## Tellurium vacancies: maximum gap near the Fermi level and defect formation energy

I calculated the maximum gap near the Fermi level and defect formation energy of 20 tellurium vacancies with PBE+D3(BJ). The program used was VASP 6.6.1. The results are collected in the table.

\begin{tabular}{lrrrr}
\hline
crystal & crystal structure & defect & max. gap near the Fermi level (eV) & defect formation energy (eV) \\
\hline
WMo3Te2Se3S3 & Pm & Te vacancy (next to 1 Mo and 2 W), cell of 23 atoms & 0.46 & 2.3 \\
Ga2In2TeSe3 & P3m1 & Te vacancy, −3\% biaxial strain in the (0001) plane, cell of 31 atoms & 0.52 & 0.4 \\
Sc2Te3 & R-3m & Te vacancy (3-fold site), cell of 34 atoms & 0.28 & 3.1 \\
Bi5SbTe9 & Cm & Te vacancy (site 2 of 6), cell of 29 atoms & 0.32 & 2.0 \\
BiSbTe2Se & R3m & Te vacancy (site 2 of 4), cell of 29 atoms & 0.36 & 1.7 \\
Sb4Te3Se3 & Pm & Te vacancy (site 1 of 6), cell of 39 atoms & 0.31 & 1.4 \\
Al2TeSe & R3m & Te vacancy, cell of 27 atoms & 0.77 & 1.9 \\
Ga3InTe2Se2 & P3m1 & Te vacancy (site 1 of 2), cell of 31 atoms & 0.25 & 2.5 \\
Rb2Te & antifluorite & Te vacancy, cell of 23 atoms & 1.33 & 3.6 \\
BiSb3Te6 & R3m & Te vacancy (site 3 of 6), cell of 29 atoms & 0.23 & 1.9 \\
BiSb3Te3Se3 & R3m & Te vacancy (site 3 of 3), cell of 29 atoms & 0.24 & 1.7 \\
BiSb3Te5Se & R3m & Te vacancy (site 3 of 5), cell of 29 atoms & 0.26 & 1.4 \\
In4TeSe2S & P3m1 & Te vacancy, cell of 31 atoms & 0.37 & 1.4 \\
In2TeSe & Cm & Te vacancy (site 1 of 4), cell of 31 atoms & 0.62 & 1.5 \\
Ga8Te3Se3S2 & P3m1 & Te vacancy (site 1 of 3), cell of 47 atoms & 0.36 & 1.5 \\
Mo2TeSe3 & Pmm2 & Te vacancy, cell of 23 atoms & 0.22 & 2.6 \\
PbBi4Te7 & P-3m1 & Te vacancy (site 3 of 4), cell of 35 atoms & 0.38 & 1.9 \\
W2TeS3 & P3m1 & Te vacancy, cell of 23 atoms & 0.41 & 1.6 \\
BiSb3Te4Se2 & Cm & Te vacancy (site 1 of 4), cell of 29 atoms & 0.21 & 1.5 \\
Bi2Te3 & R-3m & Te vacancy (3-fold site), cell of 34 atoms & 0.41 & 1.7 \\
\hline
\end{tabular}

Of all crystals in the table, the Te vacancy in Rb2Te has the largest maximum gap near the Fermi level, at 1.33 eV. The Te vacancy in BiSb3Te4Se2 has the smallest maximum gap near the Fermi level, at 0.21 eV. In this table, the defect formation energy and the maximum gap near the Fermi level are not clearly related. All defects here carry no charge. The energies refer to atoms exchanged with the pure elements.